Listed in the table are the maximum atomic spin moment and formation energy of 9 crystals of space group P-4m2, computed with PBE using the CP2K code. Unlike the other columns, the mean atomic mass needs no calculation of this kind, since it is fixed by the formula.

```
crystal     mean atomic mass (u)  max. spin moment of an atom (μB)  formation energy (eV/atom)
MnFe3CoNi3                    57                              3.08                        0.01
TiNb2Co8Mo                    67                              0.75                       -0.11
CdCoTe2                      107                              2.14                       -0.18
Ti2FeNiSn2                    75                              1.87                       -0.25
Sc3V3Tl2C2                    72                              1.45                       -0.29
Zn5CuO6                       41                              0.56                       -1.23
NbVO4                         35                              1.94                       -2.36
TaVO4                         49                              2.08                       -2.51
Ti3VO8                        27                              1.10                       -2.84
```

At one end of the range is MnFe3CoNi3, whose formation energy is highest in the table at 0.01 eV/atom, and at the other end is Ti3VO8, whose formation energy is lowest, at -2.84 eV/atom. A higher formation energy and a higher mean atomic mass tend to go together in these crystals, even if not every crystal fits the pattern. Not every pair follows this pattern. Compare MnFe3CoNi3 and Ti2FeNiSn2: MnFe3CoNi3 has the higher formation energy, 0.01 eV/atom to -0.25 eV/atom, and still its mean atomic mass, 57 u, is lower than the 75 u of Ti2FeNiSn2. It helps to split the table in two. Of the crystals, 4 contain oxygen, and their mean formation energy is -2.23 eV/atom, whereas the other crystals have a mean of -0.16 eV/atom.